Crystals with the cubic Laves structure: calculated lattice parameter a, net spin moment per atom and shear modulus

The table contains 10 crystals with the cubic Laves structure. For each crystal it shows the lattice parameter a, net spin moment per atom and shear modulus, calculated with PBEsol in the unnamed code.

```json
[
  {"crystal": "Co2W", "a (Å)": 6.5341, "net moment per atom (μB)": 0.1, "shear modulus (GPa)": 164},
  {"crystal": "TaCo2", "a (Å)": 6.6432, "net moment per atom (μB)": 0.2, "shear modulus (GPa)": 139},
  {"crystal": "MgRu2", "a (Å)": 7.2059, "net moment per atom (μB)": 0.3, "shear modulus (GPa)": 35},
  {"crystal": "TiZn2", "a (Å)": 7.0249, "net moment per atom (μB)": 0.3, "shear modulus (GPa)": 73},
  {"crystal": "Co2Mo", "a (Å)": 6.5339, "net moment per atom (μB)": 0.4, "shear modulus (GPa)": 138},
  {"crystal": "ScCo2", "a (Å)": 6.7746, "net moment per atom (μB)": 0.5, "shear modulus (GPa)": 62},
  {"crystal": "ZrMn2", "a (Å)": 6.9261, "net moment per atom (μB)": 0.5, "shear modulus (GPa)": 48},
  {"crystal": "ScFe2", "a (Å)": 6.8409, "net moment per atom (μB)": 0.8, "shear modulus (GPa)": 73},
  {"crystal": "ZrFe2", "a (Å)": 6.9211, "net moment per atom (μB)": 1.0, "shear modulus (GPa)": 74},
  {"crystal": "MnCo2", "a (Å)": 6.5348, "net moment per atom (μB)": 2.2, "shear modulus (GPa)": 71}
]
```

Among these crystals, the shear modulus ranges from 35 GPa for MgRu2 to 164 GPa for Co2W. The table shows a tendency for the lattice parameter a to decrease as the shear modulus increases. Some crystals do not fit this tendency. Compare ZrFe2 and MnCo2. ZrFe2 has the higher shear modulus, 74 GPa against 71 GPa. Its lattice parameter a, however, is larger: 6.9211 Å against 6.5348 Å. The mean shear modulus is 115 GPa for the 5 crystals that contain cobalt and 61 GPa for the crystals that do not.